The table lists the distance to the site's neighbours, change in volume per atom and maximum gap near the Fermi level of 13 point defects in crystals that contain silicon, calculated with PBEsol in GPAW 26.7.0.

```
crystal	crystal structure	defect	mean distance to neighbours (Å)	change in volume (%)	max. gap near the Fermi level (eV)
SiO2	I4_1/amd	Ag-doped, cell of 30 atoms	1.9829	4.9	3.9
Si2GeSnO8	Immm	16.7% Al	1.9123	1.2	2.5
SiSnC2	P3m1	Bi-doped, cell of 36 atoms	2.2240	1.0	0.7
Zn4SiGeO8	P3m1	F-doped, cell of 28 atoms	1.6736	3.4	1.5
TiSiC2	P3m1	12.5% V, +2% biaxial strain in the (0001) plane	1.9647	-0.6	1.2
Si5Ge	C2/m	Sb-doped, cell of 36 atoms	2.5823	1.4	0.2
Si	diamond	Sb-doped, cell of 32 atoms	2.5662	1.4	0.4
SiGeSn2O8	Immm	12.5% Bi	2.1526	1.8	0.7
Si4Ge5Sn	Cm	Ga-doped, cell of 30 atoms	2.4485	0.4	0.3
Si2Ge	Pm	B-doped, cell of 24 atoms	2.1077	-3.6	0.3
Si5Ge2SnC4	R3	Sb-doped, cell of 24 atoms	2.4891	2.6	0.2
Zr3Si3N8	R3	C-doped, cell of 28 atoms	2.1245	-0.1	1.3
TiSi2O6	C222	Sn-doped, cell of 36 atoms	1.9218	0.6	3.9
```

Of all entries, Sb-doped Si5Ge has the largest distance to the site's neighbours (2.5823 Å) and F-doped Zn4SiGeO8 the smallest (1.6736 Å). Across the table, the distance to the site's neighbours tends to be smaller in crystals whose maximum gap near the Fermi level is larger. The tendency does not hold for Bi-doped SiSnC2 and B-doped Si2Ge. Although the maximum gap near the Fermi level of Bi-doped SiSnC2, 0.7 eV, is larger than that of B-doped Si2Ge, 0.3 eV, its distance to the site's neighbours of 2.2240 Å is larger than the 2.1077 Å of B-doped Si2Ge. Averaged over the 5 crystals that contain oxygen, the distance to the site's neighbours is 1.9286 Å. For the rest it is 2.3134 Å.